## Calculated values of maximum atomic spin moment and degree of spin polarisation near the Fermi level for crystals of space group C2/m that contain platinum

For 8 crystals of space group C2/m that contain platinum, the maximum atomic spin moment and degree of spin polarisation near the Fermi level were calculated with PBE, using Quantum ESPRESSO 7.5. The results are collected in the following table.

```
crystal	max. spin moment of an atom (μB)	degree of spin polarisation (%)
Ni3Pt2	0.8	72
Ni3Pt	0.8	71
Fe3Ni5Pt2	2.8	68
Fe4Co2NiPt	2.7	63
Fe2Pt	2.8	59
Fe2Ni3Pt3	2.9	58
Fe4Ni3Pt	2.8	49
Fe3CoPt4	3.1	41
```

Crystals with a larger maximum atomic spin moment tended to have a lower degree of spin polarisation near the Fermi level. One exception was Fe3Ni5Pt2: its maximum atomic spin moment was larger than that of Fe4Co2NiPt (2.8 μB against 2.7 μB), yet its degree of spin polarisation near the Fermi level, 68 %, was higher than the 63 % of Fe4Co2NiPt. Of all the crystals listed, Ni3Pt2 had the highest degree of spin polarisation near the Fermi level and Fe3CoPt4 the lowest.